The following values of density of states near the Fermi level and maximum atomic spin moment were obtained by calculation for 6 films that contain oxygen. All calculations used PBEsol as implemented in GPAW 26.7.0. The crystal structures had been relaxed beforehand with a different method, PBE.

| crystal | crystal structure | film | DOS within 0.2 eV of the Fermi level (states/eV per atom) | max. spin moment of an atom (μB) |
|---|---|---|---|---|
| MnO(110) | – | 9 Å, Mn at the surface | 0.6 | 4.23 |
| Sr2CrO4(001) | I4/mmm | 12.7 Å | 0.4 | 1.76 |
| VO2(100) | P4_2/mnm | 9.2 Å | 0.4 | 1.32 |
| TiRuO4(100) | Cmmm | 6.5 Å | 0.6 | 1.03 |
| Ti3Nb3Se2O10(100) | – | 10 Å, Se at the surface | 0.5 | 0.49 |
| Ti3Nb3S2O10(100) | – | 10 Å, S at the surface | 0.5 | 0.48 |

In this table the density of states near the Fermi level and the maximum atomic spin moment show no clear relation. For the 3 entries that contain titanium, the mean maximum atomic spin moment comes to 0.67 μB. The rest of the table averages 2.44 μB. Among these crystals the maximum atomic spin moment is largest for MnO(110) (4.23 μB) and smallest for Ti3Nb3S2O10(100) (0.48 μB).